## Data memo: maximum shift of a host atom and outward shift of the neighbours of point defects in crystals that contain vanadium

Calculations with PBEsol in the unnamed code gave the maximum shift of a host atom and outward shift of the neighbours shown below for 17 point defects in crystals that contain vanadium.

| crystal | crystal structure | defect | max. shift of a host atom (Å) | mean outward shift of neighbours (Å) |
|---|---|---|---|---|
| MgV2O6 | Amm2 | O vacancy (2-fold site), cell of 35 atoms | 0.48 | 0.2 |
| CsVBr3 | P6_3/mmc | V vacancy, cell of 29 atoms | 0.41 | 0.3 |
| V2Mn2O7 | C2/m | O vacancy (3-fold site), cell of 32 atoms | 0.37 | 0.2 |
| HfTi2VO8 | Pm | O vacancy (site 4 of 8), cell of 23 atoms | 0.28 | 0.2 |
| Lu2NbVO8 | I-4 | Lu vacancy (site 1 of 2), cell of 23 atoms | 0.26 | 0.1 |
| Ca2VO3 | C2/m | Ca vacancy, cell of 47 atoms | 0.18 | 0.1 |
| VW4Si7Ge3 | Cm | W vacancy (site 3 of 4), cell of 29 atoms | 0.17 | -0.1 |
| Hf2TiVO8 | P2/m | O vacancy (next to 2 Hf and 1 V), cell of 23 atoms | 0.16 | 0.1 |
| NbVO4 | I4_1md | V-on-Nb antisite, cell of 36 atoms | 0.14 | 0.0 |
| Nb4VS8 | P6_3/mmc | Nb vacancy (site 2 of 2), cell of 25 atoms | 0.11 | 0.0 |
| Ti3VSi2C2 | P3m1 | C vacancy (next to 3 Ti and 3 V), cell of 31 atoms | 0.07 | 0.0 |
| VNi2 | Immm | Ni vacancy, cell of 26 atoms | 0.06 | 0.0 |
| TaNbVN3 | P-6 | V-on-Ta antisite, cell of 36 atoms | 0.05 | 0.0 |
| NbVN2 | Pmm2 | Nb-on-V antisite, cell of 32 atoms | 0.05 | 0.0 |
| Zr2V2SiGe | P4mm | Ge vacancy, cell of 23 atoms | 0.04 | 0.0 |
| VIr3 | I4/mmm | Ir-on-V antisite, cell of 32 atoms | 0.03 | 0.0 |
| TaV4Mo | F-43m | V-on-Ta antisite, cell of 24 atoms | 0.02 | 0.0 |

Of all entries, the O vacancy in MgV2O6 has the largest maximum shift of a host atom (0.48 Å). The smallest belongs to the V-on-Ta antisite in TaV4Mo (0.02 Å). The outward shift of the neighbours and the maximum shift of a host atom tend to rise together. Where the outward shift of the neighbours is larger, the maximum shift of a host atom is mostly larger. One exception is the Ni vacancy in VNi2 against the W vacancy in VW4Si7Ge3: the Ni vacancy in VNi2 has the larger outward shift of the neighbours (0.0 Å against -0.1 Å), yet its maximum shift of a host atom is smaller (0.06 Å against 0.17 Å).